The table lists the bulk modulus, mean nearest-neighbour distance and estimated Vickers hardness of 10 crystals that contain nitrogen, calculated with GFN1-xTB in tblite.

```
crystal	bulk modulus (GPa)	mean nearest-neighbour distance (Å)	estimated Vickers hardness (GPa)
In6As3P2N (P31m)	58.8	2.4468	3
In4P3N (P-43m)	67.4	2.4179	4
In4AsN3 (P-43m)	69.8	2.2992	2
Al4As2PN (R3m)	72.2	2.2373	4
B8P7N (P3m1)	177.3	1.8610	22
Si5SnN8 (I-4)	181.9	1.7731	11
B4As3N (P-43m)	183.8	1.8440	22
Si2SnN4 (Imma)	214.9	1.8458	24
Si5CN8 (I-4)	240.7	1.6744	17
InB3N4 (P-43m)	249.2	1.7201	19
```

As a tendency, the estimated Vickers hardness grows with the bulk modulus across these crystals. Compare Si5CN8 and B8P7N: the bulk modulus is 240.7 GPa for Si5CN8 and 177.3 GPa for B8P7N, yet the estimated Vickers hardness of Si5CN8, 17 GPa, is lower than that of B8P7N, 22 GPa. Likewise, InB3N4 has a higher bulk modulus than Si2SnN4, with 249.2 GPa against 214.9 GPa, and yet the estimated Vickers hardness of InB3N4, at 19 GPa, is lower than the value of 24 GPa for Si2SnN4. Almost the same bulk modulus (181.9 GPa for Si5SnN8, 183.8 GPa for B4As3N) goes with a clearly different estimated Vickers hardness (11 GPa against 22 GPa). The 3 crystals that contain boron have a mean estimated Vickers hardness of 21 GPa, the others a mean of 9 GPa.